### Crystals that contain selenium: band gaps

For 12 crystals that contain selenium, band gaps were calculated with r2SCAN+D3(BJ) using VASP. The results are given below. Prior to these calculations, all structures had been relaxed with PBE+D3(BJ). Unlike the other columns, the mean atomic mass does not come from the calculations but from the formula.

| crystal | structure | mean atomic mass (u) | band gap (eV) |
|---|---|---|---|
| Ga4Te3Se3 | P2/m | 90 | 0.000 |
| GeSeS | P3m1 | 61 | 0.000 |
| ZnSe | zinc blende | 72 | 1.907 |
| Sn3SeS5 | R3 | 66 | 1.334 |
| Bi2Te2Se | R-3m | 150 | 0.266 |
| GeSnSe2S2 | P2/m | 69 | 0.490 |
| GaSe | rock salt | 74 | 0.000 |
| SnSeS | P1 | 77 | 0.991 |
| InSe | P-6m2 | 97 | 0.735 |
| Sb4Se3S3 | Pmn2_1 | 82 | 1.081 |
| Bi3SbTe3SeS2 | Cm | 127 | 0.749 |
| Sb2Te2Se | R-3m | 116 | 0.000 |

Mean band gap: 0.254 eV for the 4 crystals that contain tellurium, 0.817 eV for the remaining ones. Sorting the entries by mean atomic mass does not produce any clear trend in band gap.